Crystals of space group F-43m: calculated maximum atomic spin moments

Here we look at 14 crystals of space group F-43m. Their maximum atomic spin moments, given in the table, come from calculations with PBE carried out in CP2K. Before these calculations, the structures were relaxed with PBEsol, a different method. The mean atomic mass is fixed by the formula, so it is not among the calculated results.

```
crystal     mean atomic mass (u)  max. spin moment of an atom (μB)
FeCuRh4S8                  56.25                              0.00
GaMo4Se8                   83.48                              0.25
AlMo4Se8                   80.20                              0.25
MgAl4CuO8                  23.13                              0.64
ScHfMn4                    73.87                              0.70
Co4WMo                     85.92                              0.75
MgTi4CdO8                  32.58                              0.80
TiPt4Mo                   154.02                              1.13
TiNi4SiO8                  31.34                              1.56
CaFePbBiO6                 60.81                              2.52
AlFe4GeO8                  32.21                              3.84
MnAlAgPt                   96.22                              4.03
MnAgPtPb                  141.27                              4.38
MnGa4FeO8                  36.98                              4.79
```

If we compare the maximum atomic spin moment with the mean atomic mass, no clear pattern emerges from these crystals. If we split the table, the 4 crystals that contain manganese come to a mean maximum atomic spin moment of 3.48 μB, and the remaining ones to 1.17 μB. The maximum atomic spin moment is largest for MnGa4FeO8, at 4.79 μB, and smallest for FeCuRh4S8, at 0.00 μB.